# Crystals of four elements: formation energy and volume per atom

For 11 crystals of four elements we have calculated the formation energy and volume per atom with PBEsol, using GPAW 26.7.0, and the results are collected in the following table. The mean atomic mass needs no calculation of this kind, since the formula determines it.

```
crystal      structure  mean atomic mass (u)  formation energy (eV/atom)  volume per atom (Å³)
CdHg2C3N6         C2/m                    53                        0.33                 13.58
ZrTa2SiC4         P3m1                    66                        0.02                 13.46
Ni6Pd2SiGe7         Pm                    69                       −0.42                 13.66
CoNiSiGe        P2_1/m                    55                       −0.46                 12.30
CaCd2SbP          P3m1                    84                       −0.49                 24.61
AlGaTl2Se4       I-42m                   103                       −0.62                 25.21
Hf3Rh3SiGe2        P-6                   113                       −0.97                 15.93
Na3CuH4O4           Cm                    17                       −1.11                 10.27
Cs4WSnCl12      P4/mmm                    70                       −1.53                 29.79
BaAl2SnO6          R32                    41                       −2.39                 11.08
Sr3TiNb2O9       P-3m1                    43                       −3.06                 12.57
```

Of all the crystals in the table, Cs4WSnCl12 has the largest volume per atom, 29.79 Å³, and Na3CuH4O4 the smallest, 10.27 Å³. As a broad tendency, the crystals with the larger volume per atom are also those with the higher mean atomic mass, but the tendency admits exceptions. The tendency does not hold for Cs4WSnCl12 and Hf3Rh3SiGe2. Here the crystal with the larger volume per atom, Cs4WSnCl12 (29.79 Å³ against 15.93 Å³), has the lower mean atomic mass: 70 u against 113 u. The 3 crystals that contain oxygen have a mean volume per atom of 11.31 Å³, the others one of 18.57 Å³.